# Films that contain scandium and their ionisation energy and minimum direct gap

The table below covers 7 films that contain scandium. The ionisation energy and minimum direct gap in it were calculated with RPBE, using VASP 6.6.1. One thing to keep in mind: the structures were relaxed beforehand with a different method, PBEsol.

| crystal | crystal structure | film | ionisation energy (eV) | minimum direct gap (eV) |
|---|---|---|---|---|
| YScO3(100) | C2/m | 11.6 Å | 5.761 | 3.812 |
| ScAlO3(11-20) | R3c | 5.1 Å | 6.293 | 3.748 |
| Sc2TaNbO8(001) | Immm | 10.3 Å | 6.873 | 2.128 |
| ScAlGaN3(010) | Imm2 | 8.7 Å | 4.289 | 1.980 |
| ScAgS2(11-20) | R3m | 7.4 Å | 5.540 | 1.739 |
| Sc3In2N5(010) | Immm | 6.9 Å | 3.815 | 0.916 |
| ScAlN2(10-10) | R-3m | 5.3 Å | 4.338 | 0.557 |

The minimum direct gap spans from 0.557 eV for ScAlN2(10-10) up to 3.812 eV for YScO3(100). A crystal with a larger minimum direct gap here usually also has a higher ionisation energy, though it isn't a strict rule. Against the trend, YScO3(100) has a larger minimum direct gap than Sc2TaNbO8(001), 3.812 eV against 2.128 eV, and an ionisation energy that is lower, 5.761 eV against 6.873 eV. Averaged over the 3 crystals that contain oxygen, the minimum direct gap is 3.229 eV, while the others come to 1.298 eV.